The data cover 10 crystals that contain tungsten. Their density and mean nearest-neighbour distance were computed in MACE at the MACE-MPA-0+D3(BJ) level. Unlike the other columns, the mean atomic mass is fixed by the formula. These calculations do not tell whether each crystal can be made. A few of them have only been described on paper.

```
crystal      structure  density (g/cm³)  mean nearest-neighbour distance (Å)  mean atomic mass (u)
WMoSe4              Cm            8.082                                2.530                  99.3
W4Se7S            P3m1            8.999                                2.518                 110.0
W3MoTeSe3S4         Pm            8.030                                2.467                  95.0
W2SeS3           P-6m2            8.101                                2.430                  90.5
W2SeS3           P-3m1            8.127                                2.430                  90.5
WMoSeS3             Cm            6.815                                2.425                  75.8
WMoS4            P-3m1            6.322                                2.409                  68.0
CsNbWO6           Imma            5.810                                2.085                  56.2
SrMnWO6           P312            5.683                                2.001                  46.9
WSiGe2O8          P3m1            3.054                                1.696                  40.4
```

Crystals with a higher mean atomic mass mostly have a larger mean nearest-neighbour distance as well. This is a tendency, and exceptions occur. W4Se7S and WMoSe4 form an exception. The mean atomic mass of W4Se7S is 110.0 u, against 99.3 u for WMoSe4. The mean nearest-neighbour distance of W4Se7S is 2.518 Å, which is smaller than the 2.530 Å of WMoSe4. The largest value of the mean nearest-neighbour distance is 2.530 Å, for WMoSe4. The smallest is 1.696 Å, for WSiGe2O8.